The table below lists 10 films with (110) faces together with their surface energy and mean nearest-neighbour distance, all of which were calculated with PET-OMat-S in UPET 0.3.1.

```
crystal        crystal structure    film  surface energy (J/m²)  mean nearest-neighbour distance (Å)
VNi2(110)                   Immm   4.1 Å                   2.26                                2.322
MnCo2Ge(110)             Heusler   4.0 Å                   1.88                                2.436
SnAs(110)              rock salt   4.0 Å                   0.27                                2.738
ScHfCu2(110)              P4/mmm   6.8 Å                   1.41                                2.704
Si2C(110)                   Imma   6.4 Å                   1.15                                1.799
Ba2YTaO6(110)              Fm-3m  12.0 Å                   1.20                                2.171
AlGaIrRu(110)               P4mm   8.5 Å                   1.82                                2.573
CoNi2Pd2(110)               I4mm   5.6 Å                   1.88                                2.501
AlCo(110)              CsCl type  12.0 Å                   2.08                                2.440
Fe2Ni(110)                I4/mmm   5.2 Å                   2.48                                2.459
```

The two ends of the table in mean nearest-neighbour distance are SnAs(110), with 2.738 Å, and Si2C(110), with 1.799 Å, the former having the largest mean nearest-neighbour distance and the latter the smallest mean nearest-neighbour distance. In this table, the mean nearest-neighbour distance and the surface energy show no clear relation to each other. A close similarity in mean nearest-neighbour distance does not guarantee one in surface energy. SnAs(110) (2.738 Å) and ScHfCu2(110) (2.704 Å) are a case in point, with a surface energy of 0.27 J/m² and 1.41 J/m².